Results for crystals of space group F-43m that contain tin: formation energy and lattice parameter a

For 8 crystals of space group F-43m that contain tin, the formation energy and lattice parameter a were calculated in ABINIT with PBEsol, and the table collects the results. The mean atomic mass came from the formula, not from the calculations.

| crystal | formation energy (eV/atom) | mean atomic mass (u) | a (Å) |
|---|---|---|---|
| Mg4SiSnO8 | -2.5320 | 26.6 | 8.3602 |
| BaNaNbSnO6 | -2.4106 | 46.8 | 8.0829 |
| SnSiO4 | -1.9882 | 35.1 | 8.1329 |
| LiMgPtSn | -0.6965 | 86.3 | 6.4173 |
| LiMgPdSn | -0.6105 | 64.1 | 6.4318 |
| LiMgRhSn | -0.5388 | 63.2 | 6.3476 |
| LiMgAgSn | -0.2981 | 64.5 | 6.6497 |
| CuAgPdSn | -0.1577 | 99.1 | 6.3361 |

A larger lattice parameter a tended to go with a lower mean atomic mass. A counterexample was LiMgAgSn compared with LiMgRhSn. Its lattice parameter a of 6.6497 Å exceeded the 6.3476 Å of LiMgRhSn, but its mean atomic mass of 64.5 u was higher than the 63.2 u of LiMgRhSn.